Below are 8 point defects in crystals that contain zinc with their distance to the site's neighbours and substitution energy. We computed them with MACE-MPA-0, using MACE 0.3.16.

```
crystal,crystal structure,defect,mean distance to neighbours (Å),substitution energy (eV)
ZnCd4Se2S3,R3m,"P-doped, cell of 30 atoms",2.5037,1.3
Mg2ZnS3,Immm,"Cu-doped, cell of 30 atoms",2.5905,1.3
ZnCd3Se2S2,Pm,"Ga-doped, cell of 32 atoms",2.4189,0.5
ZnGeP2,I-42d,"Cu-doped, cell of 40 atoms",2.2831,0.4
ZnIn2SnAs4,I-42m,"Te-doped, cell of 32 atoms",2.8624,0.1
Zn2CdSeS2,P3m1,"Al-doped, cell of 24 atoms",2.3693,0.1
MgZn5O6,P3m1,"Ga-doped, cell of 36 atoms",1.9006,-0.3
ZnCu2GeTe4,I-42m,"Cd-doped, cell of 32 atoms",2.8319,-0.3
```

The distance to the site's neighbours is largest for Te-doped ZnIn2SnAs4, with 2.8624 Å, and smallest for Ga-doped MgZn5O6, with 1.9006 Å. Knowing the distance to the site's neighbours of a crystal here does not tell much about its substitution energy. The energies refer to neutral defects. Atoms added or removed come from or go to the pure elements.